## Table of formation energy, mean nearest-neighbour distance and density: crystals that contain tellurium

Each row below is one of 15 crystals that contain tellurium, with its formation energy, mean nearest-neighbour distance and density as calculated by SIESTA 5.4.2 using RPBE.

```
crystal	structure	formation energy (eV/atom)	mean nearest-neighbour distance (Å)	density (g/cm³)
MgHgTeSe	R3m	-0.66	2.723	5.29
Al5AgTe8	F-43m	-0.38	2.764	5.04
Sc2GeTe4	Cccm	-0.81	2.949	5.16
Cd3Pb3Te3Se2S	Cm	-0.44	2.994	7.02
Cd5TeSe2S2	R3m	-0.59	2.680	4.86
Hg4Te3Se	P-43m	-0.34	2.799	7.43
Sc2GeTe4	Cmme	-0.81	2.960	5.17
Hg5TeSe2S2	R3m	-0.29	2.712	6.95
Mg4TeSe3	R3m	-1.15	2.665	3.17
ZnHgTeSe	R3m	-0.43	2.644	6.16
Cd6HgTe7	R3m	-0.44	2.913	5.50
Cd3TeC	Pmmm	0.50	2.480	6.47
CdHgTeSe	R3m	-0.42	2.780	6.16
Mg5TeSe2S2	R3m	-1.21	2.588	2.78
Hg4TeSe3	P-43m	-0.39	2.747	7.49
```

Crystals with a higher formation energy tend to have a higher density as well, though not in every case. One exception is Al5AgTe8. Its formation energy is higher than that of Cd3Pb3Te3Se2S (-0.38 eV/atom against -0.44 eV/atom), yet its density is lower (5.04 g/cm³ against 7.02 g/cm³). If you sort by density, Hg4TeSe3 comes out on top with 7.49 g/cm³, while Mg5TeSe2S2 sits at the bottom with 2.78 g/cm³. Grouping the rows helps here: the crystals that contain magnesium, 3 in all, have a mean density of 3.75 g/cm³, and the others have a mean of 6.12 g/cm³.